Calculated mean nearest-neighbour distance, band gap and electron affinity of films with (10-10) faces

The values in this table are calculated mean nearest-neighbour distance, band gap and electron affinity for 18 films with (10-10) faces, obtained with PBEsol as implemented in VASP.

| crystal | crystal structure | film | mean nearest-neighbour distance (Å) | band gap (eV) | electron affinity (eV) |
|---|---|---|---|---|---|
| Ba3Cl5F(10-10) | – | 14 Å, F at the surface | 2.954 | 4.8 | 2.05 |
| Ba3BrCl5(10-10) | – | 14 Å, Br at the surface | 3.068 | 4.4 | 2.55 |
| Cs2MgCdBr6(10-10) | P-3m1 | 13.1 Å | 2.876 | 3.4 | 2.45 |
| Al2BN3(10-10) | – | 8 Å, B at the surface | 1.689 | 3.3 | 3.22 |
| YAuO2(10-10) | P6_3/mmc | 6.1 Å | 2.039 | 2.8 | 2.85 |
| AlN(10-10) | wurtzite | 10.8 Å | 1.840 | 2.7 | 3.04 |
| MgZnSe2(10-10) | P6_3mc | 3.5 Å | 2.396 | 2.5 | 3.49 |
| MgTe(10-10) | wurtzite | 11.9 Å | 2.740 | 2.4 | 3.45 |
| ZnSe(10-10) | wurtzite | 3.5 Å | 2.368 | 2.3 | 3.44 |
| CdTe(10-10) | wurtzite | 4.0 Å | 2.750 | 1.8 | 3.58 |
| ScAl2N3(10-10) | – | 8 Å, Sc at the surface | 1.899 | 1.7 | 1.93 |
| AlGa5N6(10-10) | P31m | 4.8 Å | 1.859 | 1.4 | 4.21 |
| GaInO3(10-10) | P6_3/mmc | 5.8 Å | 1.957 | 1.3 | 5.03 |
| GaP(10-10) | – | 10 Å, P at the surface | 2.311 | 1.3 | 3.93 |
| SnO2(10-10) | P3_121 | 10.6 Å | 1.977 | 1.3 | 6.40 |
| Mg3Se2S(10-10) | P-3m1 | 13.1 Å | 2.537 | 0.7 | 3.67 |
| InSb(10-10) | wurtzite | 12.0 Å | 2.798 | 0.6 | 3.99 |
| TiSiC2(10-10) | P6_3mc | 14.0 Å | 1.900 | 0.5 | 4.38 |

The largest electron affinity in the table belongs to SnO2(10-10), at 6.40 eV, and the smallest to ScAl2N3(10-10), at 1.93 eV. Across the table, the electron affinity tends to be smaller in crystals whose band gap is larger. Al2BN3(10-10) and ScAl2N3(10-10) go against this tendency. The band gap of Al2BN3(10-10) is larger (3.3 eV against 1.7 eV), yet its electron affinity is larger: 3.22 eV against 1.93 eV. Splitting the table gives a mean electron affinity of 4.76 eV for the 3 crystals that contain oxygen and 3.29 eV for all others.